Calculated mean nearest-neighbour distance and Debye temperature of crystals of the Cu3Au type that contain platinum

For this exercise we take 9 crystals of the Cu3Au type that contain platinum and tabulate their mean nearest-neighbour distance and Debye temperature. Every value was calculated with r2SCAN, using VASP.

\begin{tabular}{lrr}
\hline
crystal & mean nearest-neighbour distance (Å) & elastic Debye temperature (K) \\
\hline
Pt3Pb & 2.8975 & 203.80 \\
Au3Pt & 2.8839 & 133.13 \\
Ag3Pt & 2.8671 & 227.48 \\
Pt3Ge & 2.7835 & 231.64 \\
PdPt3 & 2.7804 & 242.51 \\
FePt3 & 2.7512 & 302.18 \\
AlPt3 & 2.7511 & 331.81 \\
PtRu3 & 2.7031 & 506.78 \\
Cu3Pt & 2.6077 & 310.81 \\
\hline
\end{tabular}

The mean nearest-neighbour distance is largest for Pt3Pb (2.8975 Å) and smallest for Cu3Pt (2.6077 Å). As a general tendency, where the Debye temperature is higher, the mean nearest-neighbour distance is smaller. Compare Pt3Pb with Au3Pt: Pt3Pb has the higher Debye temperature, 203.80 K as against 133.13 K, and yet its mean nearest-neighbour distance (2.8975 Å) is larger than that of Au3Pt (2.8839 Å). Going down the group, the mean nearest-neighbour distance increases without a break: Cu3Pt 2.6077 Å, Ag3Pt 2.8671 Å, Au3Pt 2.8839 Å.